A table of density and volume per atom for crystals that contain platinum

For 9 crystals that contain platinum, the density and volume per atom were computed with PBE+D3(BJ) in VASP, and the results appear in the table. The mean atomic mass in the table was not a result of the calculations. It followed directly from the chemical formula.

```
crystal            mean atomic mass (u)  density (g/cm³)  volume per atom (Å³)
PtC2 (R-3m)                       73.03             12.0                 10.13
PtS2 (R-3m)                       86.40              7.4                 19.30
PtGe (Pnma)                      133.86             13.6                 16.29
PtSeS (P3m1)                     102.04              9.2                 18.42
PtSe2 (R3m)                      117.67              9.8                 19.92
YPt3 (Cu3Au type)                168.54             16.6                 16.86
ZnPt (P4/mmm)                    130.23             15.3                 14.09
YPt2S4 (P-3m1)                    86.76              7.8                 18.49
HfPt (CsCl type)                 186.79             17.3                 17.89
```

Crystals with a higher density mostly had a higher mean atomic mass as well. One exception was PtC2 compared with PtSeS. Its density was higher, at 12.0 g/cm³ versus 9.2 g/cm³, but its mean atomic mass, at 73.03 u, was lower than the 102.04 u of PtSeS. At first sight PtSeS might have been expected to be the denser material, since its atoms were heavier. Each of them, however, occupied 18.42 Å³ against 10.13 Å³ in PtC2. With density equal to mean atomic mass over volume per atom, that tipped the balance toward PtC2.